The band gaps reported here for 12 crystals that contain gallium are calculated values. They were obtained with FLEUR MaX-R8.1, using PBE. The geometries were not relaxed in these calculations but had been optimized earlier with LDA. The mean atomic mass is not a calculated quantity. It follows directly from the chemical formula.

| crystal | structure | mean atomic mass (u) | band gap (eV) |
|---|---|---|---|
| Ce3Ga | Cu3Au type | 122.52 | 0.000 |
| Ga4InN5 | R3m | 46.37 | 0.798 |
| LaGa3Au | I-4m2 | 109.01 | 0.000 |
| Ga2In2SbAs3 | Amm2 | 89.45 | 0.000 |
| GaAlN2 | R3m | 31.18 | 2.868 |
| GaInCu2O4 | P2/m | 46.95 | 0.723 |
| GaCuO2 | P6_3/mmc | 41.32 | 1.136 |
| GaN | wurtzite | 41.87 | 2.114 |
| GaAlN2 | Pmc2_1 | 31.18 | 3.220 |
| Y6GaPbC2 | P4/mmm | 83.44 | 0.000 |
| CsGaF4 | I-4m2 | 46.44 | 5.976 |
| GaSi | rock salt | 48.90 | 0.000 |

The mean atomic masses and band gaps in the table are broadly anticorrelated: crystals with a higher mean atomic mass mostly show a smaller band gap. Counter to this tendency, the band gap of CsGaF4 (5.976 eV) is larger than that of GaCuO2 (1.136 eV), even though the mean atomic mass of CsGaF4 is higher (46.44 u vs 41.32 u). The mean atomic mass of GaInCu2O4 is 46.95 u, close to the 46.44 u of CsGaF4, whereas the band gap is 0.723 eV for GaInCu2O4 and 5.976 eV for CsGaF4.